Table of band gap, density and volume per atom, calculated with PBE+D3 in SIESTA, covering 6 crystals that contain antimony.

```
crystal            band gap (eV)  density (g/cm³)  volume per atom (Å³)
LiZnSb (P6_3mc)              0.3            5.263                  20.4
AlGa4Sb5 (I-4)               0.2            5.098                  29.8
Al4SbAs2P (Pm)               0.8            3.507                  24.3
BiSbTe3 (P2/m)               0.2            6.859                  34.5
BiSb3Te3Se3 (Cm)             0.2            6.368                  31.1
BaCaMg4Sb4 (P2/m)            0.9            4.197                  30.1
```

Most crystals with a higher density have a smaller band gap, but the trend is not strict. LiZnSb goes against this: its density is higher than that of AlGa4Sb5 (5.263 g/cm³ against 5.098 g/cm³), yet its band gap of 0.3 eV is larger than the 0.2 eV of AlGa4Sb5.